# Films with (001) faces that contain oxygen: ionisation energy, electron affinity and band gap

For 11 films with (001) faces that contain oxygen, the table gives ionisation energy, electron affinity and band gap. Everything in it was computed with PBEsol in SIESTA. The crystal structures were relaxed beforehand with a different method, PBE.

| crystal | crystal structure | film | ionisation energy (eV) | electron affinity (eV) | band gap (eV) |
|---|---|---|---|---|---|
| Li2CO3(001) | C2/c | 8.7 Å | 6.2 | 1.0 | 5.1 |
| HfO2(001) | Pbca | 15.3 Å | 7.1 | 3.5 | 3.6 |
| Y2HfO5(001) | Cmcm | 16.3 Å | 4.2 | 0.6 | 3.6 |
| ScTaO4(001) | P2/c | 10.3 Å | 6.5 | 3.3 | 3.2 |
| ZrHfO4(001) | P2_1 | 15.9 Å | 4.2 | 1.0 | 3.2 |
| PbSeO3(001) | P2_1/m | 12.8 Å | 5.8 | 2.7 | 3.2 |
| MgWO4(001) | P2/c | 7.5 Å | 6.7 | 4.0 | 2.7 |
| Al2O3(001) | C2/m | 11.0 Å | 6.7 | 4.1 | 2.6 |
| SiGeO4(001) | P2_1/c | 9.4 Å | 7.0 | 4.6 | 2.5 |
| SiO2(001) | P4_2/mnm | 6.7 Å | 6.9 | 4.9 | 2.0 |
| TiSi2O6(001) | C2/c | 5.0 Å | 7.2 | 6.7 | 0.5 |

The largest electron affinity here belongs to TiSi2O6(001), at 6.7 eV. The smallest electron affinity belongs to Y2HfO5(001), at 0.6 eV. Going up in band gap, the electron affinity mostly goes down: a larger band gap tends to come with a smaller electron affinity.

One exception is HfO2(001) compared with ZrHfO4(001): the band gap of HfO2(001) is larger (3.6 eV against 3.2 eV), but its electron affinity is larger, at 3.5 eV against 1.0 eV. The 3 crystals that contain silicon have a mean electron affinity of 5.4 eV. The rest come to 2.5 eV.